I ran SevenNet-0 calculations in SevenNet for 9 copper vacancies, and the table gives their defect formation energy and outward shift of the neighbours.

```
crystal     crystal structure                                                                                defect  defect formation energy (eV)  mean outward shift of neighbours (Å)
InCuO2               P6_3/mmc                                                          Cu vacancy, cell of 31 atoms                         1.010                                   0.1
AlIn2Cu3O6               C2/m                                            Cu vacancy (4-fold site), cell of 35 atoms                         0.937                                   0.1
Cu                        fcc                                                          Cu vacancy, cell of 26 atoms                         0.932                                   0.0
ScInCu2O4               P-3m1                                                          Cu vacancy, cell of 31 atoms                         0.839                                   0.1
GaInCu2O4                C2/m                                                          Cu vacancy, cell of 31 atoms                         0.833                                   0.0
AlInCu2O4                R-3m                                                          Cu vacancy, cell of 31 atoms                         0.816                                   0.1
AlGaCu2S4                 I-4  Cu vacancy (site 2 of 2), +2.25% biaxial strain in the (001) plane, cell of 31 atoms                         0.265                                   0.0
Ga2CuAgSe4                I-4                                                          Cu vacancy, cell of 31 atoms                         0.233                                  -0.1
ZrCuSiAs               P4/nmm                                                          Cu vacancy, cell of 31 atoms                         0.033                                  -0.1
```

Where the outward shift of the neighbours is larger, the defect formation energy is mostly higher too. The Cu vacancy in AlInCu2O4 does not follow this: its outward shift of the neighbours is larger than that of the Cu vacancy in Cu (0.1 Å against 0.0 Å), yet its defect formation energy is lower (0.816 eV against 0.932 eV). The defect formation energy is highest for the Cu vacancy in InCuO2 (1.010 eV) and lowest for the Cu vacancy in ZrCuSiAs (0.033 eV). Defect energies are for atoms exchanged with the pure elements, and the defects are neutral.